Computed values for crystals that contain scandium: band gaps

The band gaps given below for 11 crystals that contain scandium were obtained from r2SCAN+rVV10 calculations performed with the unnamed plane-wave code. The structures used here were not relaxed with the same method. They had been relaxed with r2SCAN first. A note on the mass column. No calculation is needed for it. It comes from the chemical formula alone.

```
crystal        structure  mean atomic mass (u)  band gap (eV)
Sc2Pt3Si2           Pbam                   104            0.0
Sc4AlGaN6           C2/m                    30            1.0
Sc8Al2GaInN12        P-1                    32            1.1
Sc4AlInN6           C2/m                    34            1.3
ScIn2Cu3O6          C2/m                    47            1.4
LaScFeBiO6            R3                    54            1.9
ScGa11Ge6O30          P1                    36            3.4
Sc7Ga5Ge6O30          P1                    33            4.0
KScHf2O6            Amm2                    54            4.0
Sc4Ga2Ge3O15          Cc                    32            4.3
Sc2GeO5             C2/c                    30            4.9
```

In this set, Sc2GeO5 has the largest band gap: 4.9 eV. Sc2Pt3Si2 lies at the other end, with 0.0 eV. Look at the mean atomic mass and band gap columns side by side. No clear trend appears in this set.